Each of the 18 films that contain tantalum in the table was calculated with PBE in VASP, and the columns give the density of states near the Fermi level, work function and mean nearest-neighbour distance that came out.

| crystal | crystal structure | film | DOS within 0.2 eV of the Fermi level (states/eV per atom) | work function (eV) | mean nearest-neighbour distance (Å) |
|---|---|---|---|---|---|
| Ti2Ta(111) | – | 14 Å, Ta at the surface | 1.653 | 4.95 | 2.88 |
| TaW(010) | – | 9 Å, Ta at the surface | 0.813 | 4.77 | 2.74 |
| Ta2Nb3(110) | – | 12 Å, Ta at the surface | 1.571 | 4.73 | 2.80 |
| TaMo(010) | Cmmm | 7.0 Å | 1.022 | 4.70 | 2.75 |
| TaWMo(010) | Cmmm | 20.3 Å | 0.585 | 4.58 | 2.73 |
| TaN(11-20) | WC type | 8.9 Å | 0.522 | 4.45 | 2.16 |
| TaWSi4(100) | Cmmm | 4.6 Å | 0.873 | 4.44 | 2.58 |
| Ta3Co2Mo(110) | Fmm2 | 6.4 Å | 1.198 | 4.39 | 2.50 |
| ScTaRu2Si2(100) | Pmn2_1 | 8.0 Å | 0.754 | 4.34 | 2.48 |
| ZrTaMo(010) | Cmmm | 20.8 Å | 1.269 | 4.20 | 2.70 |
| Ta2Ni(101) | I4/mcm | 5.7 Å | 1.183 | 4.16 | 2.54 |
| TaSi2(110) | I4/mmm | 9.3 Å | 0.593 | 4.08 | 2.66 |
| ZrTaC2(10-10) | R-3m | 5.6 Å | 0.561 | 4.07 | 2.08 |
| TaAlSiC(11-20) | R3m | 6.1 Å | 0.424 | 4.06 | 2.13 |
| TaWN2(11-20) | P-6m2 | 4.4 Å | 0.878 | 4.05 | 2.11 |
| TaC(110) | rock salt | 9.5 Å | 0.379 | 3.97 | 2.17 |
| TaNbN2(010) | Pmc2_1 | 17.2 Å | 0.366 | 3.88 | 2.03 |
| ZrTa4C5(010) | Immm | 6.8 Å | 0.345 | 3.40 | 2.18 |

There is a tendency in the table: a larger work function mostly comes with a larger mean nearest-neighbour distance. An example that breaks the trend is TaN(11-20), which has a larger work function than TaSi2(110) (4.45 eV and 4.08 eV) but a mean nearest-neighbour distance that is smaller (2.16 Å and 2.66 Å). Of the crystals in the table, 4 contain carbon. Their mean work function is 3.88 eV, while the others have a mean of 4.41 eV. Ti2Ta(111) has the largest work function in the table, at 4.95 eV, and ZrTa4C5(010) has the smallest work function, at 3.40 eV.